The table lists the formation energy and band gap of 9 crystals that contain oxygen. All values were calculated with PBEsol in SIESTA.

| crystal | formation energy (eV/atom) | band gap (eV) |
|---|---|---|
| LaP3O9 (C222_1) | −2.45 | 4.885 |
| Zr2Hf2Si3GeO16 (P-4m2) | −3.10 | 4.548 |
| LaLuSc2O6 (P-3m1) | −3.63 | 3.054 |
| ZrHfTiPb3O9 (P3m1) | −2.58 | 2.684 |
| SrO2 (Cmcm) | −2.10 | 2.578 |
| Ba2HfTiO6 (Pmm2) | −3.47 | 2.318 |
| Ca2ScReO6 (Fm-3m) | −2.77 | 0.000 |
| Sr2ZrRuO6 (I4/m) | −2.74 | 0.000 |
| HfRu2PbO6 (P4/mmm) | −1.35 | 0.000 |

The range of formation energy runs from −3.63 eV/atom for LaLuSc2O6 up to −1.35 eV/atom for HfRu2PbO6. Knowing the formation energy of a crystal in this table says little about its band gap. As a rule, PBEsol underestimates band gaps relative to measurement. A calculation like this says nothing about whether each crystal can be made. A few of them are known only on paper.